**Crystals of space group I4/m, calculated minimum direct gaps**

The following minimum direct gaps of 9 crystals of space group I4/m come from calculations I ran in VASP with HSE06. The crystal structures were relaxed beforehand with PBEsol. Unlike the other columns, the mean atomic mass is fixed by the formula.

```
crystal    mean atomic mass (u)  minimum direct gap (eV)
B2Te5                      94.2                      1.5
Sr2NbBiO6                  57.3                      3.1
Ba2ZrPbO6                  66.9                      3.7
Ba2HfPbO6                  75.6                      3.8
Sr2HfTiO6                  49.8                      4.3
Sr2TiSnO6                  43.8                      4.7
Sr2LaNbO6                  50.3                      4.8
Sr2ZrSnO6                  48.1                      6.0
Sr2HfSnO6                  56.8                      6.0
```

On the whole, the mean atomic mass falls as the minimum direct gap rises, though not for every pair. The tendency does not hold for Sr2HfSnO6 and Sr2TiSnO6. Although Sr2HfSnO6 has the larger minimum direct gap, 6.0 eV compared with 4.7 eV, its mean atomic mass of 56.8 u is higher than the 43.8 u of Sr2TiSnO6. Taking only the 3 crystals that contain tin, the mean minimum direct gap is 5.6 eV, compared with 3.5 eV for all other entries.